**Calculated density of states near the Fermi level and density of crystals of space group P4/mmm**

Calculated density of states near the Fermi level and density are tabulated for 14 crystals of space group P4/mmm. Calculations were done with revTPSS in VASP. No calculation was needed for the mean atomic mass, which follows directly from the formula.

| crystal | DOS within 0.2 eV of the Fermi level (states/eV per atom) | mean atomic mass (u) | density (g/cm³) |
|---|---|---|---|
| Al2RhIr | 0.27 | 87 | 10.92 |
| TiNbAl6 | 0.29 | 38 | 4.02 |
| ZrNbC2 | 0.31 | 52 | 7.22 |
| CaCdSn2 | 0.39 | 97 | 6.52 |
| MgIn | 0.39 | 70 | 5.15 |
| ZrTiN2 | 0.42 | 42 | 6.35 |
| Ta3Al5 | 0.43 | 85 | 8.76 |
| Hg4TeSe2S | 0.52 | 140 | 9.62 |
| Al5Mo3 | 0.67 | 53 | 5.83 |
| Fe3Co2Pt | 0.68 | 80 | 11.18 |
| FeRe2SnC | 0.70 | 112 | 14.10 |
| AlGaRu2 | 0.82 | 75 | 9.33 |
| TiRu5W4 | 0.84 | 129 | 14.85 |
| TaRu3W4 | 0.88 | 152 | 16.85 |

A higher density mostly goes with a higher density of states near the Fermi level here. The trend is not followed by Al2RhIr and Al5Mo3. The density of Al2RhIr is higher (10.92 g/cm³, against 5.83 g/cm³ for Al5Mo3), while the density of states near the Fermi level of Al2RhIr, at 0.27 states/eV per atom, is lower than the 0.67 states/eV per atom of Al5Mo3. The mean density of states near the Fermi level is 0.85 states/eV per atom for the 3 crystals that contain ruthenium and 0.46 states/eV per atom for all others.